For 11 crystals of two elements, I calculated the mean nearest-neighbour distance and maximum zone-centre phonon frequency without LO shift with revPBE+D3(BJ) in CP2K 2026.2, and the results are in the table below.

| crystal | structure | mean nearest-neighbour distance (Å) | max. phonon at Γ, no LO shift (cm⁻¹) |
|---|---|---|---|
| GaN | wurtzite | 1.956 | 682 |
| LaAs | rock salt | 3.051 | 143 |
| As2Te3 | C2/m | 2.755 | 195 |
| ZnSe | wurtzite | 2.441 | 231 |
| InSb | wurtzite | 2.826 | 183 |
| BaB6 | Pm-3m | 1.931 | 1162 |
| HgTe | zinc blende | 2.833 | 115 |
| As2S3 | C2/m | 2.393 | 345 |
| SnSe2 | CdI2 type | 2.733 | 241 |
| InTe | P6_3/mmc | 2.820 | 212 |
| As2Se3 | C2/m | 2.544 | 247 |

Of all the crystals here, BaB6 has the highest maximum zone-centre phonon frequency without LO shift (1162 cm⁻¹) and HgTe the lowest (115 cm⁻¹). On the whole, the mean nearest-neighbour distance falls as the maximum zone-centre phonon frequency without LO shift rises in this table. Against this, LaAs has a higher maximum zone-centre phonon frequency without LO shift than HgTe (143 cm⁻¹ against 115 cm⁻¹), while its mean nearest-neighbour distance is larger: 3.051 Å against 2.833 Å. In the series As2S3 345 cm⁻¹, As2Se3 247 cm⁻¹, As2Te3 195 cm⁻¹, only one element changes, moving down its group, and the maximum zone-centre phonon frequency without LO shift goes down every time.